Calculated longitudinal speed of sound, formation energy, Young's modulus and density of crystals that contain antimony

For 12 crystals that contain antimony, the table gives the longitudinal speed of sound, formation energy, Young's modulus and density as calculated with PET-OMat-S in UPET.

```
crystal	longitudinal speed of sound (km/s)	formation energy (eV/atom)	Young's modulus (GPa)	density (g/cm³)
Li2InSb (P4/mmm)	3.47	-0.331	47	5.1
Mg6Sb3As (R-3m)	4.44	-0.291	54	3.5
AlGaIn2Sb4 (R3m)	3.71	-0.109	54	5.1
Ga2InBSb4 (Pmm2)	3.93	0.129	68	5.5
AlGa5Sb3P3 (R3)	4.58	-0.202	75	4.5
TiCrSb (P-62m)	4.46	-0.103	83	7.0
Al2InB3Sb5As (P1)	4.60	0.269	90	5.1
Al5SbAs3P (Cm)	5.75	-0.422	97	3.5
MgNi2Sb (Heusler)	4.63	-0.228	97	7.4
Mn2AlSb (P2_1)	4.90	-0.018	112	6.9
MnCo2Sb (Heusler)	5.18	-0.092	178	9.0
B3SbAsP (Imm2)	7.28	0.083	244	4.9
```

The Young's modulus ranges from 47 GPa for Li2InSb to 244 GPa for B3SbAsP. A higher Young's modulus mostly goes with a higher longitudinal speed of sound. The tendency does not hold for Mn2AlSb and Al5SbAs3P: the Young's modulus of Mn2AlSb is higher (112 GPa against 97 GPa), but its longitudinal speed of sound, 4.90 km/s, is lower than that of Al5SbAs3P, 5.75 km/s.